# Table of density, formation energy and volume per atom for crystals of space group C2/c that contain tin

For 9 crystals of space group C2/c that contain tin, the density, formation energy and volume per atom below were calculated with MACE-MPA-0 in MACE. Mean atomic mass comes from the formula, not from the calculations.

| crystal | density (g/cm³) | mean atomic mass (u) | formation energy (eV/atom) | volume per atom (Å³) |
|---|---|---|---|---|
| MgSi2SnO6 | 4.046 | 30 | -2.62 | 12.113 |
| SiGe2SnO8 | 5.849 | 35 | -1.98 | 9.937 |
| GeSnO3 | 5.118 | 48 | -1.62 | 15.530 |
| In2CuSn2 | 7.300 | 106 | 0.01 | 24.140 |
| GeSn3 | 6.815 | 107 | 0.09 | 26.119 |
| Si2SnO6 | 3.955 | 30 | -2.53 | 12.636 |
| CdSi2SnO6 | 4.769 | 38 | -2.27 | 13.347 |
| Na2SnO3 | 4.663 | 35 | -1.87 | 12.624 |
| SnO2 | 4.908 | 50 | -1.56 | 16.996 |

The mean atomic mass tends to be higher where the volume per atom is larger. One exception: Si2SnO6 has a larger volume per atom than SiGe2SnO8 (12.636 Å³ against 9.937 Å³), while its mean atomic mass is lower (30 u against 35 u). Averaged over the 4 crystals that contain silicon, the volume per atom is 12.008 Å³. The remaining crystals average 19.082 Å³. The volume per atom ranges from 9.937 Å³ for SiGe2SnO8 to 26.119 Å³ for GeSn3.